We calculated the estimated Vickers hardness and maximum zone-centre phonon frequency without LO shift of 14 crystals that contain aluminium with LDA in Quantum ESPRESSO. The results are collected in the table below.

<table>
<tr><th>crystal</th><th>structure</th><th>estimated Vickers hardness (GPa)</th><th>max. phonon at Γ, no LO shift (cm⁻¹)</th></tr>
<tr><td>AlSb</td><td>zinc blende</td><td>4.6</td><td>315.84</td></tr>
<tr><td>Al4Sb3As</td><td>P3m1</td><td>4.7</td><td>357.70</td></tr>
<tr><td>Al2SbAs</td><td>R3m</td><td>5.2</td><td>361.57</td></tr>
<tr><td>AlAs</td><td>zinc blende</td><td>6.2</td><td>360.01</td></tr>
<tr><td>Al3As2P</td><td>Imm2</td><td>6.5</td><td>424.36</td></tr>
<tr><td>Al4AsP3</td><td>P3m1</td><td>6.7</td><td>457.15</td></tr>
<tr><td>Al3AsP2</td><td>P3m1</td><td>6.8</td><td>440.21</td></tr>
<tr><td>Al3AsP2</td><td>I-4m2</td><td>6.8</td><td>442.63</td></tr>
<tr><td>Al4AsP3</td><td>P-43m</td><td>6.9</td><td>430.21</td></tr>
<tr><td>AlP</td><td>zinc blende</td><td>7.2</td><td>441.47</td></tr>
<tr><td>Al3P2N</td><td>P3m1</td><td>7.5</td><td>681.59</td></tr>
<tr><td>Al4P3N</td><td>P-43m</td><td>8.7</td><td>530.70</td></tr>
<tr><td>AlB2SbP2</td><td>P3m1</td><td>11.8</td><td>719.95</td></tr>
<tr><td>AlN</td><td>zinc blende</td><td>18.7</td><td>669.18</td></tr>
</table>

- In general, the maximum zone-centre phonon frequency without LO shift is higher where the estimated Vickers hardness is higher, although there are exceptions.
- Al4AsP3 (P-43m) and Al4AsP3 (P3m1) do not follow this tendency. Al4AsP3 (P-43m) has the higher estimated Vickers hardness (6.9 GPa against 6.7 GPa), but its maximum zone-centre phonon frequency without LO shift is lower (430.21 cm⁻¹ against 457.15 cm⁻¹).
- If we take the 3 crystals that contain nitrogen, their average maximum zone-centre phonon frequency without LO shift is 627.16 cm⁻¹. The remaining crystals average 431.92 cm⁻¹.
- Among these crystals, the maximum zone-centre phonon frequency without LO shift ranges from 315.84 cm⁻¹ for AlSb to 719.95 cm⁻¹ for AlB2SbP2.